Calculated formation energy and volume per atom of crystals that contain holmium

In the table, 12 crystals that contain holmium are listed together with their formation energy and volume per atom, obtained from PBE calculations performed in VASP 6.6.1. The column of mean atomic mass is given for reference and follows from the formula alone.

| crystal | mean atomic mass (u) | formation energy (eV/atom) | volume per atom (Å³) |
|---|---|---|---|
| HoMnB4 (Pbam) | 43.85 | -0.67 | 9.48 |
| Ho2Mn12GaGe11 (P6mm) | 71.45 | -0.30 | 14.51 |
| HoFeIr2C2 (P-62m) | 104.87 | 0.18 | 12.24 |
| HoCo3BC3 (P6_3/m) | 48.57 | 0.18 | 10.30 |
| Ho2Co2Pb (P4/mbm) | 130.99 | -0.25 | 20.32 |
| HoFe3Si7 (R-3c) | 48.10 | -0.42 | 13.53 |
| HoCo2S4 (P4/nbm) | 58.72 | -1.09 | 18.69 |
| Ho2Co3C6 (Cmmm) | 52.61 | 0.23 | 9.21 |
| Ho8Lu4Co3Pb2 (I4/mmm) | 153.56 | -0.26 | 26.18 |
| Ho3Ga3Co (Pnma) | 108.98 | -0.51 | 20.76 |
| Ho9Cr4Pd (P6_3/mmc) | 128.48 | 0.09 | 24.19 |
| SrHoNi4C7 (P6_3mc) | 43.95 | 0.54 | 11.75 |

The smallest volume per atom was calculated for Ho2Co3C6, 9.21 Å³, whereas Ho8Lu4Co3Pb2 reaches the largest volume per atom in the set, 26.18 Å³. The volumes per atom roughly follow the mean atomic masses, with the larger volumes per atom found mostly among the crystals of higher mean atomic mass. A counterexample is Ho2Co3C6, whose mean atomic mass (52.61 u) is higher than that of SrHoNi4C7 (43.95 u) but whose volume per atom (9.21 Å³) is smaller than the value for SrHoNi4C7 (11.75 Å³). Separating the 4 crystals that contain carbon from the others gives mean volumes per atom of 10.88 Å³ and 18.46 Å³, respectively. No statement on the synthesis of these crystals is implied by the calculations, and a number of them are hypothetical.